Consider the following 8 crystals of three elements. Their density of states near the Fermi level and degree of spin polarisation near the Fermi level were calculated using Quantum ESPRESSO at the WC level, and the results are given in the table. Before these calculations were made, each structure was relaxed using PBEsol. We should add that the mean atomic mass comes from the formula of each crystal rather than from the calculations.

```
crystal                   DOS within 0.2 eV of the Fermi level (states/eV per atom)  degree of spin polarisation (%)  mean atomic mass (u)
KCrF3 (cubic perovskite)                                                       0.18                              100                 29.62
Li2CoSe2 (P-4m2)                                                               0.54                               26                 46.15
Fe2PdPt (Cmmm)                                                                 0.64                               45                103.30
ScFeO3 (R3c)                                                                   0.71                               48                 29.76
MgMn2Co (F-43m)                                                                0.74                               20                 48.28
Co3PdB2 (Fmm2)                                                                 1.15                               55                 50.81
Co2NiIr (P4/mmm)                                                               1.45                               33                 92.19
Ni2PdPt (C2/m)                                                                 1.47                               70                104.72
```

The density of states near the Fermi level and the mean atomic mass broadly rise together: the crystals with a higher density of states near the Fermi level are, for the most part, those with a higher mean atomic mass. Compare MgMn2Co with Fe2PdPt: MgMn2Co has the higher density of states near the Fermi level, 0.74 states/eV per atom as against 0.64 states/eV per atom, and yet its mean atomic mass (48.28 u) is lower than that of Fe2PdPt (103.30 u). No crystal in the table exceeds the density of states near the Fermi level of Ni2PdPt, which is 1.47 states/eV per atom, and none falls below that of KCrF3, which is 0.18 states/eV per atom.